The following table presents the band gap on the k-point mesh, volume per atom and formation energy of 8 crystals of four elements, as calculated with PBE+U using VASP 6.6.1. A gap below 0.1 eV counts as zero.

```
crystal             gap on the k-point mesh (eV)  volume per atom (Å³)  formation energy (eV/atom)
VCu3I6O18 (P-1)                             0.62                 15.72                      -0.900
NaTlFeO3 (Fddd)                             0.00                 12.89                      -1.390
K2CoTe2O6 (C2/m)                            3.07                 17.31                      -1.648
Sr4Co6SeO16 (Fmm2)                          1.21                 17.16                      -1.931
RbCrGaO4 (Imm2)                             1.57                 18.09                      -2.089
LiNiPbF6 (P-31c)                            0.00                 13.08                      -2.546
Ba3VMn2O9 (R-3m)                            0.00                 13.84                      -2.616
Gd8TeS3O8 (P4/mmm)                          1.35                 18.49                      -3.325
```

The band gap on the k-point mesh and the volume per atom tend to rise together in this table. A crystal with a larger band gap on the k-point mesh will most often have a larger volume per atom. A few may break the pattern. The trend does not hold for every pair. Compare K2CoTe2O6 with Gd8TeS3O8. The band gap on the k-point mesh of K2CoTe2O6 is 3.07 eV, that of Gd8TeS3O8 is 1.35 eV. But the volume per atom of K2CoTe2O6 is smaller, at 17.31 Å³ against 18.49 Å³.